Below are maximum gap near the Fermi level, maximum shift of a host atom and defect formation energy of 10 hydrogen interstitials in crystals that contain oxygen, all computed with PBE in VASP 6.6.1.

| crystal | crystal structure | defect | max. gap near the Fermi level (eV) | max. shift of a host atom (Å) | defect formation energy (eV) |
|---|---|---|---|---|---|
| Al2O3 | R-3c | H interstitial, cell of 41 atoms | 2.44 | 0.06 | 3.55 |
| Li2TaNbO6 | R3 | H interstitial, cell of 41 atoms | 3.19 | 0.28 | 1.16 |
| VBi2AsO8 | I-4 | H interstitial, cell of 25 atoms | 1.81 | 0.49 | 0.56 |
| Ta2O5 | Cmmm | H interstitial, cell of 29 atoms | 2.34 | 0.40 | 0.53 |
| BaZrO3 | I4/mcm | H interstitial, cell of 31 atoms | 3.30 | 0.35 | 2.15 |
| GeSnO4 | Cmmm | H interstitial, cell of 25 atoms | 0.79 | 0.24 | 0.54 |
| K2TaNbO6 | P4/mmm | H interstitial, cell of 31 atoms | 1.89 | 0.14 | 0.66 |
| SnO2 | I-42d | H interstitial, cell of 25 atoms | 2.06 | 0.22 | -0.05 |
| TeO2 | P4_12_12 | H interstitial, cell of 25 atoms | 2.68 | 0.31 | 1.11 |
| ZrHf3O8 | I-42m | H interstitial, cell of 25 atoms | 3.81 | 0.51 | 2.88 |

Defect formation energy ranges from -0.05 eV for the H interstitial in SnO2 to 3.55 eV for the H interstitial in Al2O3. The defect formation energy is mostly higher where the maximum gap near the Fermi level is larger. Compare the H interstitial in Li2TaNbO6 with the H interstitial in Al2O3. With 3.19 eV, the H interstitial in Li2TaNbO6 has the larger maximum gap near the Fermi level (against 2.44 eV), yet its defect formation energy of 1.16 eV is lower than the 3.55 eV of the H interstitial in Al2O3.